The Young's modulus, Poisson's ratio and density given below for 12 crystals of three elements were obtained from HSE06 calculations performed with the unnamed code.

```
crystal   structure  Young's modulus (GPa)  Poisson's ratio  density (g/cm³)
Ta6RhIr        Pm-3                 343.82            0.274             17.0
VNi4Mo         Pmmm                 255.61            0.328              9.2
V2FeMo      Heusler                 325.50            0.282              8.3
Nb4CN3         Fmm2                 539.04            0.232              8.2
HfSnO4         Cmmm                 272.36            0.292              8.1
La2CuPd      P4/mmm                  47.38            0.369              7.5
ZrTiAg       P4/nmm                 125.79            0.316              7.1
Y3Zn2Pd      P4/mmm                  90.85            0.280              6.2
Ge5SnN8          Pm                 197.18            0.319              5.4
CaAl2Te4      P-42m                  16.67            0.400              3.9
ScAlN2        P-4m2                 176.66            0.332              3.4
SrMnF6        Fm-3m                  53.52            0.329              2.8
```

As a rule, though not in every case, the Young's modulus is higher for crystals whose density is higher. La2CuPd and ScAlN2 provide a counterexample. The density of La2CuPd is higher (7.5 g/cm³ against 3.4 g/cm³), but the Young's modulus of La2CuPd is lower (47.38 GPa against 176.66 GPa). Across the table, the density is highest for Ta6RhIr (17.0 g/cm³) and lowest for SrMnF6 (2.8 g/cm³).